Crystals that contain tellurium: minimum direct gap, density, mean nearest-neighbour distance and effective electron mass

For 11 crystals that contain tellurium, the minimum direct gap, density, mean nearest-neighbour distance and effective electron mass were calculated in VASP 6.6.1 at the PBE+D3 level and are listed in the table.

| crystal | minimum direct gap (eV) | density (g/cm³) | mean nearest-neighbour distance (Å) | electron mass (mₑ) |
|---|---|---|---|---|
| Ga4TeSeS2 (P3m1) | 0.382 | 4.599 | 2.45 | 0.1 |
| Zn3CdTe2S2 (P-4m2) | 0.898 | 5.206 | 2.49 | 0.1 |
| Al4Te2SeS (P3m1) | 1.155 | 3.593 | 2.52 | 0.6 |
| MgZnTe2 (P3m1) | 1.439 | 4.650 | 2.69 | 0.1 |
| Ga4TeSe2S (P3m1) | 0.603 | 4.832 | 2.47 | 0.1 |
| LiSbTe2 (R-3m) | 0.733 | 5.718 | 3.01 | 0.1 |
| ZnTe (zinc blende) | 1.242 | 5.632 | 2.64 | 0.1 |
| Al4TeSe2S (P3m1) | 1.350 | 3.419 | 2.48 | 0.6 |
| ZnCd3Te4 (P-43m) | 0.791 | 5.716 | 2.73 | 0.1 |
| Ga4Te3Se (P3m1) | 0.317 | 5.196 | 2.54 | 0.1 |
| CdTe (wurtzite) | 0.728 | 5.712 | 2.83 | 0.1 |

The mean nearest-neighbour distance is largest for LiSbTe2 and smallest for Ga4TeSeS2, with values of 3.01 Å and 2.45 Å. The mean nearest-neighbour distance and the density tend to rise together: where the mean nearest-neighbour distance is larger, the density is usually higher.

Compare Al4Te2SeS and Ga4TeSe2S: the mean nearest-neighbour distance of Al4Te2SeS is larger (2.52 Å against 2.47 Å), while its density of 3.593 g/cm³ is lower than the 4.832 g/cm³ of Ga4TeSe2S. Similar mean nearest-neighbour distances do not imply similar densities: Al4Te2SeS and Ga4Te3Se have mean nearest-neighbour distances of 2.52 Å and 2.54 Å but densities of 3.593 g/cm³ and 5.196 g/cm³.